Point defects in crystals that contain silicon: density of states near the Fermi level and distance to the site's neighbours

Listed below are 8 point defects in crystals that contain silicon. For each, the density of states near the Fermi level and distance to the site's neighbours were obtained by calculation with r2SCAN in VASP.

| crystal | crystal structure | defect | DOS within 0.4 eV of the Fermi level (states/eV per atom) | mean distance to neighbours (Å) |
|---|---|---|---|---|
| MoSiC2 | P6_3mc | 25% N | 0.475 | 1.94 |
| Ni3PtSi4 | Pm | 8.33% Au | 0.282 | 2.64 |
| CoNiSi2Ge2 | R3m | Pd-doped, cell of 24 atoms | 0.252 | 2.49 |
| Pd2SiGe | Pmn2_1 | 25% In | 0.252 | 2.77 |
| Si2GeSn2 | Imm2 | 12.5% In | 0.135 | 2.68 |
| Y5Si3 | P6_3/mcm | 8.33% Bi | 0.566 | 3.30 |
| ZrTiSi4 | F222 | 16.7% W | 0.303 | 2.75 |
| Ta2W2Si5Ge3 | Pm | 20% Al | 0.275 | 2.72 |

The density of states near the Fermi level ranges from 0.135 states/eV per atom for Si2GeSn2 with 12.5% In to 0.566 states/eV per atom for Y5Si3 with 8.33% Bi. For the crystals in the table, the distance to the site's neighbours does not follow the density of states near the Fermi level in any evident way. The 4 crystals that contain germanium have a mean density of states near the Fermi level of 0.229 states/eV per atom. For the remaining crystals the mean is 0.406 states/eV per atom.